A comparison of mean nearest-neighbour distance, minimum direct gap, surface energy and ionisation energy among films that contain copper

Here we give the mean nearest-neighbour distance, minimum direct gap, surface energy and ionisation energy for 7 films that contain copper. These are calculated values, obtained with PBE in Quantum ESPRESSO 7.5.

| crystal | crystal structure | film | mean nearest-neighbour distance (Å) | minimum direct gap (eV) | surface energy (J/m²) | ionisation energy (eV) |
|---|---|---|---|---|---|---|
| Cs2CuAgO2(010) | C2/m | 8.9 Å | 2.23 | 0.9 | 0.20 | 2.626 |
| InCu3O2(100) | P2 | 4.6 Å | 1.92 | 0.9 | 0.37 | 4.347 |
| GaCuO2(11-20) | P6_3/mmc | 4.5 Å | 1.85 | 0.6 | 0.93 | 4.786 |
| Cu2ICl(010) | Pmc2_1 | 7.0 Å | 2.38 | 1.7 | -0.01 | 4.822 |
| Cu2O(111) | Pn-3m | 5.0 Å | 1.85 | 0.8 | 0.74 | 5.242 |
| CuAuI2(11-20) | P3m1 | 8.9 Å | 2.55 | 1.9 | -0.10 | 5.250 |
| CuCl(10-10) | wurtzite | 10.0 Å | 2.28 | 1.3 | -0.13 | 5.426 |

Where the mean nearest-neighbour distance is larger, the minimum direct gap is usually larger too. If we split the table into crystals that contain oxygen and those that do not, the 4 in the first group have a mean minimum direct gap of 0.8 eV and the rest a mean of 1.6 eV.